This table contains 11 point defects in crystals that contain tin with their change in volume per atom and distance to the site's neighbours, calculated with PBEsol in the unnamed plane-wave code.

\begin{tabular}{lrrrr}
\hline
crystal & crystal structure & defect & change in volume (\%) & mean distance to neighbours (Å) \\
\hline
AuSn & NiAs type & 12.5\% Si & -2.94 & 2.62 \\
In2SnTe & I-42d & Ge-doped, cell of 32 atoms & -1.29 & 2.65 \\
HfSn3SeS7 & R3m & Ga-doped, cell of 48 atoms & -1.23 & 2.51 \\
Zn2Sn2Sb3As & C2 & In-doped, cell of 32 atoms & -0.54 & 2.76 \\
MnPtSn & half-Heusler & 12.5\% Ir & -0.26 & 2.62 \\
ZnIn2SnAs4 & I-42m & Au-doped, cell of 32 atoms & 0.59 & 2.50 \\
SnSiO4 & Cmmm & In-doped, cell of 48 atoms & 0.71 & 2.10 \\
GeSn & P3m1 & Sb-doped, cell of 24 atoms & 0.73 & 2.78 \\
ZnSnAs2 & I-42d & Cd-doped, cell of 32 atoms & 1.41 & 2.59 \\
Si2Ge3SnN8 & Pm & Al-doped, cell of 42 atoms & 1.46 & 1.90 \\
SnPb4Se5 & R-3m & I-doped, cell of 40 atoms & 1.48 & 3.26 \\
\hline
\end{tabular}

In this table, distance to the site's neighbours does not follow change in volume per atom in any clear way. Similar change in volume per atom does not imply similar distance to the site's neighbours: Al-doped Si2Ge3SnN8 has 1.46 % and 1.90 Å, I-doped SnPb4Se5 has 1.48 % and 3.26 Å.